The density, density of states near the Fermi level, mean nearest-neighbour distance and formation energy of crystals that contain copper from calculation

For 17 crystals that contain copper, the table gives the density, density of states near the Fermi level, mean nearest-neighbour distance and formation energy as calculated with PBEsol in GPAW.

| crystal | density (g/cm³) | DOS within 0.2 eV of the Fermi level (states/eV per atom) | mean nearest-neighbour distance (Å) | formation energy (eV/atom) |
|---|---|---|---|---|
| CoCuAu2 (C2/m) | 14.771 | 1.01 | 2.67 | 0.2337 |
| Cu5Ir3 (Cmm2) | 14.672 | 0.70 | 2.55 | 0.1087 |
| TaCu (WC type) | 13.496 | 0.63 | 2.76 | 0.2592 |
| CuBi (NiAs type) | 10.867 | 0.40 | 2.68 | 0.0740 |
| CuBi (rock salt) | 10.743 | 0.46 | 2.76 | 0.2344 |
| CuPtGe2 (Pnnm) | 10.479 | 0.34 | 2.50 | −0.2598 |
| Cu3Ru (P4/mmm) | 10.089 | 0.80 | 2.53 | 0.1891 |
| CuAg (P2_1/m) | 10.072 | 0.27 | 2.57 | 0.0769 |
| CuAgSn (P3m1) | 9.047 | 0.33 | 2.68 | 0.1598 |
| CuPbTe2 (P4/mmm) | 8.153 | 0.62 | 2.94 | 0.0847 |
| Ti2CuPd (Pmm2) | 7.617 | 1.05 | 2.67 | −0.3206 |
| AlCu3 (Cu3Au type) | 7.461 | 0.30 | 2.58 | −0.1911 |
| V3Cu (Cu3Au type) | 7.057 | 1.59 | 2.62 | 0.1371 |
| ZrCuSiAs (P4/nmm) | 6.792 | 0.19 | 2.57 | −0.6934 |
| La2HfCuS6 (Fm-3m) | 5.633 | 0.29 | 2.51 | −1.3559 |
| CsCuCl3 (P6_3/mmc) | 4.013 | 1.09 | 2.64 | −1.1778 |
| Al6Cu (C2/m) | 3.463 | 0.39 | 2.71 | −0.0278 |

TaCu has the highest formation energy in the table (0.2592 eV/atom), and La2HfCuS6 has the lowest formation energy (−1.3559 eV/atom). As a tendency, a higher formation energy is found together with a higher density. CuPtGe2 runs against this tendency: its density is higher than that of V3Cu (10.479 g/cm³ vs. 7.057 g/cm³), but its formation energy is lower (−0.2598 eV/atom vs. 0.1371 eV/atom). CuBi (NiAs type) is a further exception: its density is higher than that of CuAgSn (10.867 g/cm³ vs. 9.047 g/cm³), yet its formation energy is lower than that of CuAgSn (0.0740 eV/atom vs. 0.1598 eV/atom).